**Mean nearest-neighbour distance, density and lattice parameter b of crystals of space group Pbca**

Calculated values of the mean nearest-neighbour distance, density and lattice parameter b for 6 crystals of space group Pbca are collected in the table. The calculations used r2SCAN in VASP 6.6.1. The mean atomic mass is not a result of the calculations. It follows directly from the formula.

```
crystal,mean nearest-neighbour distance (Å),density (g/cm³),b (Å),mean atomic mass (u)
CdSb,2.8283,6.6,8.3296,117
GeO2,1.8738,6.0,8.8018,35
TiO2,1.8889,4.1,9.1936,27
SnO2,2.0478,6.6,9.6489,50
WO2,2.0004,10.8,9.9154,72
ZrO2,2.0588,5.1,9.9920,41
```

At the top of the range of mean nearest-neighbour distance is CdSb with 2.8283 Å. At the bottom is GeO2 with 1.8738 Å. A higher mean atomic mass mostly goes with a larger mean nearest-neighbour distance in this table. Compare WO2 with ZrO2. The mean atomic mass of WO2 is higher (72 u against 41 u), while its mean nearest-neighbour distance is smaller (2.0004 Å against 2.0588 Å).